Below are 13 single layers. For each one, the table gives density of states near the Fermi level and work function. The values come from MS2 calculations in GPAW. Before these calculations, the structures had been relaxed with PBEsol.

```
crystal     DOS within 0.2 eV of the Fermi level (states/eV per atom)  work function (eV)
NiO                                                               0.5                 4.4
ReMoS4                                                            0.5                 4.6
Mo2GeO2                                                           0.9                 4.7
CuO                                                               0.4                 4.7
HfNbTe4                                                           0.5                 4.7
FeS                                                               0.5                 4.9
ZrHfTe2Se2                                                        0.2                 4.9
HfNbSe4                                                           0.4                 5.1
Ta2GeO2                                                           0.6                 5.1
ZrSnTe4                                                           0.3                 5.3
HfNbS4                                                            0.4                 5.5
CuBr2                                                             1.1                 6.0
NbS2                                                              0.8                 6.2
```

Sorting by work function gives no clear order in density of states near the Fermi level. The two look unrelated in this set.